**Work function, density of states near the Fermi level and surface energy for a set of films that contain strontium**

For 9 films that contain strontium, the work function, density of states near the Fermi level and surface energy were calculated with PBEsol in SIESTA, and the results are collected in the table.

| crystal | crystal structure | film | work function (eV) | DOS within 0.2 eV of the Fermi level (states/eV per atom) | surface energy (J/m²) |
|---|---|---|---|---|---|
| Sr2CuO4(001) | I4/mmm | 12.2 Å | 3.561 | 0.7 | 0.6 |
| Sr2CrO4(001) | I4/mmm | 12.7 Å | 2.201 | 0.4 | 0.7 |
| SrPd2As2(100) | P4/nmm | 6.6 Å | 3.872 | 0.7 | 1.0 |
| BaSrRuO4(100) | I4mm | 3.9 Å | 2.290 | 0.7 | 1.0 |
| SrAl2Si2(11-20) | P-3m1 | 6.3 Å | 3.619 | 0.3 | 1.0 |
| Sr2CuO3(010) | Immm | 4.0 Å | 3.113 | 0.7 | 1.2 |
| SrZnGaPt(11-20) | R3m | 10.9 Å | 3.060 | 0.5 | 1.2 |
| SrYCoO4(100) | I4mm | 7.4 Å | 3.206 | 0.4 | 1.3 |
| SrRu2As2(100) | I4/mmm | 6.3 Å | 3.635 | 0.7 | 1.6 |

In this table, the work function and the surface energy show no clear relation to each other.